This table covers 6 crystals that contain titanium. It shows mean nearest-neighbour distance, electron mean free path at 300 K and basal-plane phonon-limited resistivity at 300 K. Each value is a PBEsol result from the unnamed code.

```
crystal,structure,mean nearest-neighbour distance (Å),electron mean free path at 300 K (nm),basal-plane phonon-limited resistivity at 300 K (μΩ cm)
ZrTi,P-3m1,2.908,2,79.2
Ti3AlCu2,P4/mmm,2.683,4,24.5
ZrTiC2,P4/nmm,2.160,17,24.3
TiNbCo6,P-6m2,2.441,6,17.9
TiAl,P4/mmm,2.797,5,16.7
HfTi3Al2C2,P3m1,2.311,14,9.5
```

Mean nearest-neighbour distance spans from 2.160 Å for ZrTiC2 to 2.908 Å for ZrTi. So ZrTi has the largest mean nearest-neighbour distance and ZrTiC2 the smallest mean nearest-neighbour distance. Look at electron mean free path at 300 K and mean nearest-neighbour distance side by side. A longer electron mean free path at 300 K usually comes with a smaller mean nearest-neighbour distance. Not every crystal fits. TiAl has a longer electron mean free path at 300 K than Ti3AlCu2 (5 nm against 4 nm), but a larger mean nearest-neighbour distance (2.797 Å against 2.683 Å).